Here are 8 films that contain germanium. Their electron affinity, minimum direct gap and ionisation energy were calculated with PBEsol in GPAW with local orbitals.

\begin{tabular}{lrrrrr}
\hline
crystal & crystal structure & film & electron affinity (eV) & minimum direct gap (eV) & ionisation energy (eV) \\
\hline
GeSnN2(010) & Ima2 & 11.5 Å & 3.9 & 1.109 & 4.455 \\
GeTe(11-20) & R3m & 6.2 Å & 4.2 & 0.692 & 4.773 \\
SiGeSn(100) & Imm2 & 4.1 Å, H-capped & 2.9 & 1.887 & 4.799 \\
ZrGeO4(100) & C2/m & 11.2 Å & 3.6 & 3.606 & 6.772 \\
GeS(11-20) & R3m & 16.9 Å & 4.0 & 0.666 & 4.628 \\
Zn2GeSn2O8(100) & C2/m & 15.6 Å & 5.7 & 1.770 & 7.420 \\
Ge3Sn(11-20) & P3m1 & 8.3 Å, H-capped & 3.3 & 1.272 & 4.497 \\
GeSn(110) & zinc blende & 10.8 Å, H-capped & 3.7 & 0.575 & 4.269 \\
\hline
\end{tabular}

ZrGeO4(100) has the largest minimum direct gap (3.606 eV), GeSn(110) the smallest (0.575 eV). Where the ionisation energy is higher, the minimum direct gap is mostly larger as well. Compare GeTe(11-20) and Ge3Sn(11-20): the ionisation energy of GeTe(11-20) is higher (4.773 eV against 4.497 eV), while its minimum direct gap is smaller (0.692 eV against 1.272 eV).